**Table of Fermi velocity and density of states near the Fermi level for crystals of space group P4/mmm**

The values below were calculated, not measured. They cover Fermi velocity and density of states near the Fermi level for 6 crystals of space group P4/mmm and were obtained with WC in SIESTA 5.4.2. Before these calculations, the structures had been relaxed with PBE. The mean atomic mass needed no calculation beyond the formula.

| crystal | mean Fermi velocity (×10⁵ m/s) | mean atomic mass (u) | DOS within 0.2 eV of the Fermi level (states/eV per atom) |
|---|---|---|---|
| Mn2ZnAu | 4.709 | 93.06 | 0.56 |
| TaCo2Cu | 1.750 | 90.59 | 0.65 |
| TiNbCN | 7.122 | 41.70 | 0.39 |
| TiTaCo2 | 2.732 | 86.67 | 0.86 |
| Ru2SiGe | 8.039 | 75.71 | 0.17 |
| ScTaCo2 | 2.452 | 85.94 | 1.02 |

Where the Fermi velocity was higher, the density of states near the Fermi level was mostly lower. The comparison of TiTaCo2 with TaCo2Cu ran the other way. With 2.732 ×10⁵ m/s against 1.750 ×10⁵ m/s, TiTaCo2 had the higher Fermi velocity, yet its density of states near the Fermi level of 0.86 states/eV per atom was higher than the 0.65 states/eV per atom of TaCo2Cu.